## Ionisation energy and band gap for a set of films with (11-20) faces

The table lists ionisation energy and band gap for 16 films with (11-20) faces, calculated with r2SCAN+D4 in VASP 6.6.1. All structures were first relaxed with PBEsol and then used as input.

```
crystal            crystal structure                    film  ionisation energy (eV)  band gap (eV)
BeO(11-20)                  wurtzite                  10.8 Å                   7.711            6.9
CdO(11-20)                  wurtzite                   7.3 Å                   6.136            1.0
LiAlO2(11-20)                   R-3m                   8.4 Å                   6.085            4.2
MgHg2SeS2(11-20)                P3m1                   8.4 Å                   5.975            1.6
MgZnTe2(11-20)                   R3m                   8.8 Å                   5.798            2.7
CdTe(11-20)                 wurtzite                   9.2 Å                   5.645            2.2
GaInN2(11-20)                   P3m1                   8.4 Å                   5.583            1.1
InAlSb2(11-20)                  P3m1                   4.5 Å                   5.387            1.7
B10As2P3N5(11-20)                  –  7 Å, As at the surface                   5.006            0.6
NaBiSeS(11-20)                   R3m                   8.2 Å                   4.979            2.0
GaIn2SbAs2(11-20)               P3m1                   8.6 Å                   4.964            1.1
Al4C3(11-20)                    R-3m                   8.3 Å                   4.907            1.2
AlGa4Sb5(11-20)                  R3m                   8.7 Å                   4.775            0.8
BaAg2S2(11-20)                 P-3m1                   8.6 Å                   4.123            1.5
CaIn2P2(11-20)              P6_3/mmc                   8.0 Å                   4.050            0.5
CaLi4MgSi2(11-20)                R3m                   9.0 Å                   3.463            0.4
```

Crystals with a larger band gap tend to have a higher ionisation energy as well. Compared with CdO(11-20), NaBiSeS(11-20) has a larger band gap (2.0 eV against 1.0 eV) but a lower ionisation energy (4.979 eV against 6.136 eV), contrary to the tendency.